The ionisation energy, electron affinity and minimum direct gap of 7 single layers follow. They were calculated with GPAW 26.7.0, using LDA. Before these calculations, the structures were relaxed with r2SCAN+D3(BJ).

```
crystal   ionisation energy (eV)  electron affinity (eV)  minimum direct gap (eV)
BeCl2                       7.79                     1.6                     6.61
BiBr3                       7.07                     4.2                     3.00
ZnPS3                       6.21                     4.1                     2.45
AlTe                        5.22                     3.4                     1.85
ZrHfS4                      6.56                     5.6                     1.00
BiSb5Te9                    5.05                     4.4                     0.95
Sb4Te5Se                    4.97                     4.4                     0.89
```

As a rule, the ionisation energy is higher where the minimum direct gap is larger. The rule is not strict. An exception: ZnPS3 has a larger minimum direct gap than ZrHfS4 (2.45 eV against 1.00 eV). Its ionisation energy is lower all the same (6.21 eV against 6.56 eV).